# Table of computed mean nearest-neighbour distance and density for crystals of space group P3m1 that contain nitrogen

We compute the mean nearest-neighbour distance and density of 11 crystals of space group P3m1 that contain nitrogen with MACE-MPA-0, using MACE 0.3.16, and collect the results in the table below.

```
crystal      mean nearest-neighbour distance (Å)  density (g/cm³)
Al4B4As3N5                                1.8091             3.85
Al5GaN6                                   1.9085             3.68
TiMo3CN3                                  2.1526             7.99
Ta2Mo4CN5                                 2.1920            10.96
TaCr3CN3                                  2.0702             8.84
TiWCN                                     2.1650            10.60
HgSiBiN                                   2.1300             8.01
Li3Ag3AsN                                 2.4157             5.80
Al3Ga5N8                                  1.9306             4.96
TiTa4NbC2N4                               2.2060            11.98
AlGa3P2N2                                 2.0926             4.33
```

The density and the mean nearest-neighbour distance follow a common trend: where the density is higher, the mean nearest-neighbour distance is usually larger too. The trend does not hold for TaCr3CN3 and Li3Ag3AsN. Although the density of TaCr3CN3 is higher (8.84 g/cm³ against 5.80 g/cm³), its mean nearest-neighbour distance is smaller (2.0702 Å against 2.4157 Å).